The table lists the density, band gap, lattice parameter a and lattice parameter b of 6 crystals of space group Cmm2 that contain tellurium, as calculated at the PBE level with the unnamed plane-wave code.

```
crystal      density (g/cm³)  band gap (eV)  a (Å)   b (Å)
CaZrAg2Te4             6.142           0.30   9.63   9.993
Zn3CdTe2Se2            5.353           0.65   8.58   8.617
SrZrAg2Te4             5.724           1.05   9.01  10.310
BaZrAg2Te4             5.569           1.29   8.82  10.614
Zn3CdTe2S2             5.000           0.66   8.36   8.442
ZrAg2PbTe4             5.746           1.04   9.04   9.862
```

The largest lattice parameter a in the table is found for CaZrAg2Te4 (9.63 Å), and the smallest for Zn3CdTe2S2 (8.36 Å). In this table, the order by the lattice parameter a and the order by the density are identical.

It is known that PBE usually underestimates band gaps relative to measurement.